Results for crystals that contain gallium: maximum zone-centre phonon frequency without LO shift, Young's modulus and formation energy

Using SevenNet with SevenNet-l3i5+D3(BJ), we computed maximum zone-centre phonon frequency without LO shift, Young's modulus and formation energy for 8 crystals that contain gallium. The values follow. Mean atomic masses come directly from the formulas, not from the calculations.

```
crystal	structure	max. phonon at Γ, no LO shift (cm⁻¹)	Young's modulus (GPa)	mean atomic mass (u)	formation energy (eV/atom)
Ga3SeS2	C2/m	320.96	37.2	59	-0.6734
GaIn3Se3S	P3m1	269.71	31.4	85	-0.5188
AlGaB2N4	Amm2	916.59	394.9	22	-0.8778
GaInB2N4	P-42m	848.81	285.0	33	-0.3045
LuAlGa2S6	R3	376.23	74.6	53	-1.1230
GaInCu2O4	P-6m2	710.82	119.5	47	-1.2012
GaIn2Se2S	Cm	282.33	30.2	82	-0.5390
Y3AlGa2N6	Cm	668.00	106.5	43	-1.1172
```

Broadly, a crystal with a higher Young's modulus also has a higher maximum zone-centre phonon frequency without LO shift. This does not hold for GaIn3Se3S and GaIn2Se2S. Although GaIn3Se3S has the higher Young's modulus (31.4 GPa against 30.2 GPa), its maximum zone-centre phonon frequency without LO shift of 269.71 cm⁻¹ is lower than the 282.33 cm⁻¹ of GaIn2Se2S. For the 3 entries that contain nitrogen, the mean Young's modulus comes to 262.1 GPa, compared with 58.6 GPa for the rest. The Young's modulus spans from 30.2 GPa for GaIn2Se2S to 394.9 GPa for AlGaB2N4.